## Films with (100) faces: density of states near the Fermi level and work function

The table lists the density of states near the Fermi level and work function of 16 films with (100) faces. All values were calculated with r2SCAN+SOC in the unnamed code. The atomic positions and cell shapes were taken from a prior PBE relaxation.

```
crystal          crystal structure                     film  DOS within 0.2 eV of the Fermi level (states/eV per atom)  work function (eV)
HfNbO4(100)                   Pmmn                    5.4 Å                                                       0.28               3.305
Al4CuRu(100)                P4/nmm                    8.3 Å                                                       0.37               4.165
TaWSi2GeC(100)                   –    8 Å, C at the surface                                                       0.48               4.575
LaAl3Ag(100)                  I4mm                    6.6 Å                                                       0.49               3.741
IrSi(100)                     Pnma                   13.9 Å                                                       0.56               5.074
Ir5S2O8(100)                     –   11 Å, S at the surface                                                       0.57               5.538
TiRuO4(100)                P-42_1m                    9.3 Å                                                       0.61               6.599
Ir5Se2O8(100)                    –  11 Å, Se at the surface                                                       0.61               5.146
IrO2(100)                        –   11 Å, O at the surface                                                       0.63               6.180
VWMoSi6(100)                  Fmm2                    4.5 Å                                                       0.64               4.538
Sr3Hg2(100)                 P4/mbm                    4.6 Å                                                       0.69               2.781
ZrHfN(100)                  Pmn2_1                    8.2 Å                                                       0.71               3.194
Nb3W4Mo11(100)                   –    8 Å, W at the surface                                                       0.73               4.192
NbMo5(100)                       –   8 Å, Mo at the surface                                                       0.76               3.949
Ta4Nb3Mo11(100)                  –   8 Å, Ta at the surface                                                       0.89               3.794
TiW2(100)                     C2/m                    7.8 Å                                                       1.04               3.716
```

Density of states near the Fermi level and work function show no clear relation in this table. The density of states near the Fermi level of TiW2(100) is the highest in this set, at 1.04 states/eV per atom. At the other end, HfNbO4(100) has a density of states near the Fermi level of 0.28 states/eV per atom. The density of states near the Fermi level of IrO2(100) (0.63 states/eV per atom) is close to that of VWMoSi6(100) (0.64 states/eV per atom). The work function, however, is 6.180 eV for IrO2(100) and 4.538 eV for VWMoSi6(100). 4 crystals in the table contain molybdenum. Their mean density of states near the Fermi level is 0.76 states/eV per atom. The remaining crystals average 0.59 states/eV per atom.